Crystals of space group P-4m2: band gaps from calculation

The table lists the calculated band gaps of 9 crystals of space group P-4m2, obtained at the PBE level with FLEUR MaX-R8.1. The calculations started from structures that had already been relaxed with LDA. The column of mean atomic masses derived from the formulas, not from the calculations.

| crystal | band gap (eV) | mean atomic mass (u) |
|---|---|---|
| ZrHf2TiO8 | 2.24 | 52.0 |
| ZrTiS4 | 0.20 | 44.6 |
| Hf3TiO8 | 2.37 | 59.3 |
| ScNbO4 | 1.89 | 33.6 |
| ScTaO4 | 2.63 | 48.3 |
| LaNbO4 | 1.42 | 49.3 |
| ZrHfO4 | 4.27 | 55.6 |
| ZrHfS4 | 0.76 | 66.3 |
| ZrHfSe4 | 0.23 | 97.6 |

In this table, the mean atomic mass and the band gap showed no clear relation to each other. Averaged over the 6 crystals that contain oxygen, the band gap came to 2.47 eV. For the others it was 0.40 eV.